The minimum optical phonon frequency and longitudinal speed of sound of 10 crystals of space group P3m1 are listed below. They were computed with UPET, using PET-OMat-S.

| crystal | min. optical phonon at Γ (cm⁻¹) | longitudinal speed of sound (km/s) |
|---|---|---|
| Ge4SnC | 42.0 | 4.2 |
| FePdPt | 68.8 | 4.4 |
| AlFeAsN | 97.3 | 4.8 |
| HfCrC | 159.8 | 4.8 |
| MnCoNi2 | 106.7 | 5.4 |
| Hf5NbCN5 | 66.5 | 6.0 |
| InBPN | 126.2 | 6.3 |
| Zr3Hf2NbN6 | 61.2 | 6.8 |
| Cr2WMoN4 | 60.9 | 7.4 |
| TiV3Al2C2 | 100.8 | 8.2 |

No clear link between the longitudinal speed of sound and the minimum optical phonon frequency can be seen here. The minimum optical phonon frequency ranges from 42.0 cm⁻¹ for Ge4SnC to 159.8 cm⁻¹ for HfCrC.